## Electron–phonon coupling constant, elastic constant C44 and basal-plane phonon-limited resistivity at 300 K for a set of crystals that contain carbon

The values below are calculated, not measured. They give the electron–phonon coupling constant, elastic constant C44 and basal-plane phonon-limited resistivity at 300 K of 14 crystals that contain carbon, from PBEsol runs in the unnamed code.

\begin{tabular}{lrrrr}
\hline
crystal & structure & electron–phonon coupling λ & C44 (GPa) & basal-plane phonon-limited resistivity at 300 K (μΩ cm) \\
\hline
TiMoC & I4\_1md & 0.55 & 98.65 & 65 \\
Hf2RuC & P6\_3/mmc & 0.77 & 71.30 & 44 \\
Nb2SiC & P-6m2 & 0.44 & 135.76 & 40 \\
Nb2C & CdI2 type & 0.40 & 32.62 & 35 \\
NbVCO & P3m1 & 0.42 & 86.94 & 29 \\
NbWC & P4/nmm & 0.89 & 133.94 & 26 \\
Ti2NbCN2 & P3m1 & 0.75 & 223.87 & 24 \\
NbMo2CN2 & P3m1 & 0.54 & 194.14 & 24 \\
Hf2TiC3 & I4/mmm & 0.21 & 166.85 & 20 \\
HfNbCN & P4/mmm & 0.77 & 147.06 & 17 \\
Ti2NbCN2 & I4/mmm & 0.58 & 167.51 & 15 \\
Hf2CO & R-3m & 0.52 & 131.73 & 13 \\
Zr2HfCN2 & P-3m1 & 0.57 & 196.67 & 13 \\
W2MoC3 & P-6m2 & 0.16 & 304.65 & 9 \\
\hline
\end{tabular}

The basal-plane phonon-limited resistivity at 300 K and the elastic constant C44 tend to move in opposite ways. A higher basal-plane phonon-limited resistivity at 300 K usually comes with a lower elastic constant C44. Among the departures from this tendency is Ti2NbCN2 (P3m1). Its basal-plane phonon-limited resistivity at 300 K of 24 μΩ cm exceeds the 13 μΩ cm of Hf2CO, whereas its elastic constant C44 (223.87 GPa) is higher than the 131.73 GPa found for Hf2CO.

Compare TiMoC with Nb2C as well. Their basal-plane phonon-limited resistivities at 300 K are 65 μΩ cm and 35 μΩ cm, so the basal-plane phonon-limited resistivity at 300 K of TiMoC is higher. Their elastic constants C44 are 98.65 GPa and 32.62 GPa. The elastic constant C44 of TiMoC is thus higher, which again goes against the trend. The elastic constant C44 averages 199.15 GPa over the 3 crystals that contain molybdenum. Over the other crystals it averages 135.84 GPa. W2MoC3 has the highest elastic constant C44 in the table, 304.65 GPa. Nb2C has the lowest, 32.62 GPa. Not every crystal here may be possible to make. Calculations of this kind cannot tell, and some are known only on paper.